## Density and mean nearest-neighbour distance for a set of crystals of space group Cmcm that contain gallium

For each of 6 crystals of space group Cmcm that contain gallium, the table lists the density and mean nearest-neighbour distance. These are computed values, obtained with PET-OMat-S as implemented in UPET 0.3.1.

```
crystal	density (g/cm³)	mean nearest-neighbour distance (Å)
ThGa	9.7	2.891
LaGa2Co	7.1	2.623
Al2GaSb3	4.7	2.757
Al2GaN3	4.4	1.904
Al2GaAs3	4.2	2.496
Al2GaP3	3.0	2.369
```

Crystals with a higher density mostly have a larger mean nearest-neighbour distance as well. One exception is LaGa2Co. Its density is higher than that of Al2GaSb3 (7.1 g/cm³ against 4.7 g/cm³), and still its mean nearest-neighbour distance, at 2.623 Å, is smaller than that of Al2GaSb3, at 2.757 Å. The density ranges from 3.0 g/cm³ for Al2GaP3 to 9.7 g/cm³ for ThGa.